## Calculated density of states near the Fermi level, density and volume per atom of crystals that contain silver

Here are the density of states near the Fermi level, density and volume per atom I calculated for 7 crystals that contain silver, using SCAN as implemented in VASP 6.6.1.

| crystal | structure | DOS within 0.2 eV of the Fermi level (states/eV per atom) | density (g/cm³) | volume per atom (Å³) |
|---|---|---|---|---|
| AgIr | WC type | 0.993 | 16.4 | 15.15 |
| AgPt | P4/nmm | 0.811 | 16.0 | 15.73 |
| AlAg | CsCl type | 0.407 | 7.0 | 15.90 |
| ScAg3C | Pm-3m | 0.749 | 7.8 | 16.14 |
| TaAg | Cmmm | 0.621 | 14.0 | 17.13 |
| TaAg | P4/nmm | 0.703 | 13.8 | 17.40 |
| Ag3Sn | Fm-3m | 0.219 | 9.8 | 18.74 |

The density of states near the Fermi level follows the density fairly well, in the sense that crystals whose density is higher mostly have a higher density of states near the Fermi level too. An example that does not follow the pattern is TaAg (Cmmm), whose density of 14.0 g/cm³ exceeds the 7.8 g/cm³ of ScAg3C, while the density of states near the Fermi level of TaAg (Cmmm) (0.621 states/eV per atom) is lower than that of ScAg3C (0.749 states/eV per atom). AgIr comes out with the highest density in the table (16.4 g/cm³), and AlAg with the lowest density (7.0 g/cm³).